## Computed c-axis Drude plasma energy and formation energy across crystals that contain tantalum

For this screening we calculated the c-axis Drude plasma energy and formation energy of 15 crystals that contain tantalum using PBEsol as implemented in GPAW, and the results are collected in the table. The mean atomic mass listed for each crystal is fixed by its formula and is not an outcome of the calculations.

| crystal | mean atomic mass (u) | c-axis Drude plasma energy (eV) | formation energy (eV/atom) |
|---|---|---|---|
| Ta2W (P-3m1) | 182 | 7.2 | -0.054 |
| TiTaW2 (P4mm) | 149 | 5.9 | -0.017 |
| Ta2Ge (CdI2 type) | 145 | 4.1 | 0.057 |
| TaRuGe (P-6m2) | 118 | 6.9 | -0.391 |
| TaNbGe (P3m1) | 115 | 4.8 | 0.014 |
| TaAl (P4/mmm) | 104 | 6.4 | -0.219 |
| TaNbSi (P3m1) | 101 | 4.3 | -0.049 |
| TaNbN (P3m1) | 96 | 6.4 | -0.961 |
| TaNbC (P3m1) | 95 | 3.2 | -0.613 |
| Ta2MoC3 (P-3m1) | 82 | 6.3 | -0.414 |
| TaMoCS (P3m1) | 80 | 4.7 | -0.478 |
| TaNbMoP3 (P-6) | 77 | 4.1 | -0.955 |
| Ta2VC3 (P-3m1) | 75 | 5.5 | -0.583 |
| TiTa2C3 (P-3m1) | 74 | 6.8 | -0.787 |
| TaVC2 (R-3m) | 64 | 4.9 | -0.551 |

The mean atomic mass does not follow the c-axis Drude plasma energy in any obvious way here. Moving down a group changes the c-axis Drude plasma energy in a steady upward way here: TaNbC 3.2 eV, TaNbSi 4.3 eV, TaNbGe 4.8 eV.